What follows are 8 sheets that contain gallium with their effective electron mass, layer spacing, ionisation energy and effective hole mass. Every value comes from our own PBE+D3(BJ) calculations in VASP 6.6.1.

```
crystal       form  electron mass (mₑ)  layer spacing (Å)  ionisation energy (eV)  hole mass (mₑ)
GaAgBr4   2 layers                 0.5             6.0988                   6.011             1.0
GaInS2    4 layers                 0.2             7.8772                   5.717             3.6
GaInSeS   4 layers                 0.2             8.0397                   5.577             2.2
Ga2TeSe   4 layers                 0.1             8.0863                   4.748             1.6
GaIn2Se3  2 layers                 0.1             8.2299                   5.578             2.1
GaIn3Se4  2 layers                 0.2             8.2383                   5.569             2.1
GaTe      4 layers                 0.3             8.3728                   4.596             1.0
ZnGa2S4   2 layers                 0.2            12.1081                   5.251             0.6
```

No crystal in the table has an ionisation energy above that of GaAgBr4 (6.011 eV) or below that of GaTe (4.596 eV). Crystals with a larger layer spacing tend to have a lower ionisation energy, though this is a tendency and not a strict rule. For GaIn3Se4 and Ga2TeSe the rule breaks down. The layer spacing is 8.2383 Å for GaIn3Se4 and 8.0863 Å for Ga2TeSe, while the ionisation energy is 5.569 eV for GaIn3Se4 and 4.748 eV for Ga2TeSe, so the ionisation energy of GaIn3Se4 is higher. Averaged over the 4 crystals that contain indium, the ionisation energy is 5.610 eV, compared with 5.152 eV for the remaining ones.